**Crystals of space group P-3m1 and their birefringence and electronic permittivity**

This table covers 9 crystals of space group P-3m1. It shows the birefringence and electronic permittivity of each. The values were computed with PBEsol, using the unnamed code.

| crystal | birefringence, extraordinary less ordinary index | electronic relative permittivity |
|---|---|---|
| K2Al2Sb2O7 | -0.1161 | 3.2 |
| Ba2SrCaNb2O9 | -0.1138 | 4.5 |
| ScInW2O8 | -0.0870 | 3.7 |
| Ca2CdO3 | -0.0386 | 4.4 |
| Ba3Zr2PbO9 | -0.0029 | 5.1 |
| Cs3Bi2Br9 | -0.0017 | 4.2 |
| SrMg2F6 | 0.0000 | 2.3 |
| Ba2MgS3 | 0.0239 | 5.6 |
| Y2CN2O2 | 0.3132 | 4.1 |

The birefringence ranges from -0.1161 to 0.3132. The low end is K2Al2Sb2O7. The high end is Y2CN2O2. Knowing the electronic permittivity does not help to predict the birefringence for these crystals.